## Band gaps of crystals that contain zinc: calculated values

For 11 crystals that contain zinc I computed the band gaps with sX-LDA in VASP. The table gives the results. All structures come from an earlier relaxation with PBEsol. Unlike the other columns, the mean atomic mass follows directly from the formula.

```
crystal         structure  mean atomic mass (u)  band gap (eV)
ZnSnF6                R-3                    37          6.852
ZnO              P6_3/mmc                    41          2.830
ZnCu2SiS4             I-4                    44          3.061
Zn2Cu4SiGeS8           C2                    46          2.176
ZnS              P6_3/mmc                    49          2.064
ZnSe             P6_3/mmc                    72          0.850
Zn2GeSnAs4            I-4                    78          0.704
ZnBe3Cd2Te3Se3       P31m                    78          2.087
Zn4Te2SeS              Cm                    78          1.665
Zn4Ge2SnPbAs8          C2                    83          0.379
Zn2GePbAs4             C2                    89          0.186
```

The mean atomic mass and the band gap tend to run against each other: a higher mean atomic mass mostly comes with a smaller band gap. This does not hold for ZnBe3Cd2Te3Se3 and ZnSe. With 78 u against 72 u, ZnBe3Cd2Te3Se3 has the higher mean atomic mass, yet its band gap is larger: 2.087 eV against 0.850 eV. Averaged over the 3 crystals that contain arsenic, the band gap is 0.423 eV, against 2.698 eV for the rest. I see a steady fall in the band gap along ZnO 2.830 eV, ZnS 2.064 eV, ZnSe 0.850 eV, a series in which one element moves down its group.